For 21 films that contain tin, the following table gives the minimum direct gap and surface energy as calculated with r2SCAN in the unnamed plane-wave code.

\begin{tabular}{lrrrr}
\hline
crystal & crystal structure & film & minimum direct gap (eV) & surface energy (J/m²) \\
\hline
SiGeSnN4(010) & P2\_1/m & 7.9 Å & 0.5 & 2.0 \\
Ca2SnO4(100) & Pbam & 14.3 Å & 2.3 & 1.8 \\
SnO2(001) & Pbcn & 10.5 Å & 1.1 & 1.7 \\
SnSiO4(010) & Cmmm & 15.9 Å & 2.3 & 1.5 \\
SnGeSiC(11-20) & R3m & 7.5 Å & 0.4 & 1.3 \\
Sr2SnO4(110) & Cmce & 5.2 Å & 2.7 & 1.2 \\
Ti2GeSnO8(001) & Immm & 9.8 Å & 1.8 & 0.9 \\
BeCdSn2P4(100) & I-4 & 8.5 Å & 1.1 & 0.9 \\
GeSn3C2(11-20) & P3m1 & 7.6 Å & 0.5 & 0.9 \\
Ba2Sn3O8(110) & C2/m & 11.4 Å & 2.6 & 0.9 \\
Zn2GeSnAs4(100) & I-4 & 5.7 Å & 0.2 & 0.8 \\
BeAg2SnSe4(100) & I-4 & 8.8 Å & 1.2 & 0.7 \\
BeAg2SnS4(100) & I-4 & 5.6 Å & 2.4 & 0.6 \\
NaSnP(11-20) & P6\_3mc & 5.9 Å & 1.3 & 0.6 \\
SnSeS(110) & Imma & 10.6 Å & 0.9 & 0.3 \\
SrSnS2(010) & P2\_1/c & 11.7 Å & 2.1 & 0.3 \\
Ge2SnTe2S(010) & Cm & 8.4 Å & 1.2 & 0.3 \\
Sn2Te5(010) & C2/m & 4.3 Å & 1.3 & 0.3 \\
SnPb2Se3(100) & Immm & 8.5 Å & 1.2 & 0.2 \\
Mg2SnS3(010) & Immm & 13.7 Å & 1.3 & 0.2 \\
Sn2SeS(11-20) & R-3m & 4.2 Å & 1.7 & 0.1 \\
\hline
\end{tabular}

SiGeSnN4(010) has the highest surface energy in the table, 2.0 J/m², and Sn2SeS(11-20) has the lowest, 0.1 J/m². The table shows no clear relation between the minimum direct gap and the surface energy. The 3 crystals that contain silicon have a mean surface energy of 1.6 J/m², the others a mean of 0.7 J/m².